Computed band gaps of selected crystals that contain sulfur

Listed here are 8 crystals that contain sulfur with their band gaps. The values were calculated with TPSS, using VASP. Before these calculations, the structures were relaxed with PBEsol. Unlike the other columns, the mean atomic mass comes from the formula rather than from the calculations.

| crystal | band gap (eV) | mean atomic mass (u) |
|---|---|---|
| WS2 (Fd-3m) | 0.00 | 82.7 |
| K2VAgS4 (Fddd) | 1.42 | 45.7 |
| Ni3Pb2S2 (R-3m) | 0.00 | 93.5 |
| Mg5Cd3S8 (P-4) | 2.69 | 44.7 |
| Mg5Cd3S8 (Cmm2) | 2.55 | 44.7 |
| Ge8Se5S3 (P2/m) | 0.00 | 67.0 |
| ZrVTeS7 (P1) | 0.00 | 49.4 |
| MgZn3Se2S2 (P3m1) | 1.79 | 55.3 |

As a rule, though not without exceptions, the crystals whose mean atomic mass is higher have the smaller band gap. The tendency does not hold for MgZn3Se2S2 and K2VAgS4. With a mean atomic mass of 55.3 u, MgZn3Se2S2 exceeds K2VAgS4 (45.7 u), while its band gap of 1.79 eV is larger than the 1.42 eV of K2VAgS4. A mean band gap of 2.34 eV is found for the 3 crystals that contain magnesium, and one of 0.28 eV for the remainder.